**Results for crystals of two elements: formation energy and mean nearest-neighbour distance**

The table lists the formation energy and mean nearest-neighbour distance of 10 crystals of two elements, calculated with r2SCAN in VASP 6.6.1.

```
crystal  structure  formation energy (eV/atom)  mean nearest-neighbour distance (Å)
Ti8C5         R-3m                     -0.8952                               2.1143
Ca2Sn         Pnma                     -0.7644                               3.2093
CaSn          Cmcm                     -0.7492                               3.0899
Zr3As     P6_3/mmc                     -0.4389                               3.0036
P2S5          Fdd2                     -0.1274                               1.9892
CoGe          Pnma                     -0.0839                               2.3237
Al5Ag         C2/m                      0.0115                               2.8082
Ge11Sn5         Pm                      0.0827                               2.5203
AuBi3       P4/mmm                      0.1534                               2.8810
Ag3W5         C2/m                      0.6976                               2.6373
```

Across the entries, the formation energy and the mean nearest-neighbour distance varied without a clear pattern between them. The formation energy was highest for Ag3W5, with 0.6976 eV/atom, and lowest for Ti8C5, with -0.8952 eV/atom.